**Poisson's ratio, density of states at the Fermi level, shear modulus and Debye temperature across crystals of two elements, as calculated**

The table below lists the Poisson's ratio, density of states at the Fermi level, shear modulus and Debye temperature of 8 crystals of two elements, all calculated with PBE in the unnamed code.

| crystal | structure | Poisson's ratio | DOS at the Fermi level (states/eV per atom) | shear modulus (GPa) | elastic Debye temperature (K) |
|---|---|---|---|---|---|
| Fe4C | Pm-3m | 0.4013 | 1.197 | 46.9 | 387.05 |
| ScP | rock salt | 0.2320 | 0.127 | 63.7 | 540.50 |
| FeMo | CsCl type | 0.3639 | 0.886 | 65.0 | 372.02 |
| FeCo | CsCl type | 0.2904 | 0.734 | 93.7 | 496.01 |
| VO2 | fluorite | 0.3189 | 0.646 | 106.8 | 732.11 |
| Cr3Si | Pm-3n | 0.2388 | 0.724 | 155.9 | 708.21 |
| TiC | rock salt | 0.2106 | 0.154 | 180.4 | 922.66 |
| WSi2 | I4/mmm | 0.1625 | 0.074 | 190.2 | 605.80 |

Sorting the table by density of states at the Fermi level reveals a broad trend: crystals with a higher density of states at the Fermi level mostly have a higher Poisson's ratio too. The rule does not hold for every pair. FeCo has a higher density of states at the Fermi level than VO2 (0.734 states/eV per atom against 0.646 states/eV per atom), yet a lower Poisson's ratio (0.2904 against 0.3189). Across the table, densities of states at the Fermi level run from 0.074 states/eV per atom for WSi2 to 1.197 states/eV per atom for Fe4C.